Formation energy, Debye temperature, c-axis product of resistivity and mean free path and basal-plane Drude plasma energy for a set of crystals that contain niobium

For 14 crystals that contain niobium, the formation energy, Debye temperature, c-axis product of resistivity and mean free path and basal-plane Drude plasma energy were calculated with r2SCAN using the unnamed code, and the results are collected in the table below.

```
crystal	structure	formation energy (eV/atom)	elastic Debye temperature (K)	c-axis product of resistivity and mean free path (×10⁻¹⁶ Ω m²)	basal-plane Drude plasma energy (eV)
TiNb2N3	P-6m2	-1.421	786.1	115.17	3.161
Ta2NbN3	P-6	-1.350	584.7	39.03	3.230
Nb2SiC	P-6m2	-0.357	458.7	36.27	3.402
TaNbC	P-3m1	-0.673	470.6	22.60	3.411
Nb3CN2	I4/mmm	-0.991	678.9	13.45	9.310
HfNbN	P4/nmm	-1.235	448.3	13.24	4.707
Nb2W3	I4/mmm	-0.044	346.5	10.32	7.350
HfNbB2	R-3m	-0.608	512.4	9.74	6.282
NbMo3	P4/mmm	-0.088	437.1	7.99	7.674
Ta2NbC3	P-3m1	-0.729	633.9	7.96	7.676
NbMoN	P3m1	-0.514	444.0	5.96	6.440
NbRe2	CdI2 type	-0.074	389.6	5.85	8.383
Ta2Nb	CdI2 type	-0.002	262.8	5.61	6.792
TaNb2	I4/mmm	-0.003	250.9	5.45	8.497
```

Among these crystals, the Debye temperature is highest for TiNb2N3 (786.1 K) and lowest for TaNb2 (250.9 K). On the whole, the Debye temperature is lower where the formation energy is higher.

Compared with HfNbN, HfNbB2 has the higher formation energy (-0.608 eV/atom against -1.235 eV/atom) and nevertheless the higher Debye temperature (512.4 K against 448.3 K), contrary to the tendency. A further exception is found for Nb3CN2 and Ta2NbN3. Although Nb3CN2 has the higher formation energy (-0.991 eV/atom against -1.350 eV/atom), its Debye temperature of 678.9 K is higher than that of Ta2NbN3, which is 584.7 K. Among the 5 crystals that contain nitrogen, the Debye temperature averages 588.4 K, whereas the remaining crystals average 418.1 K.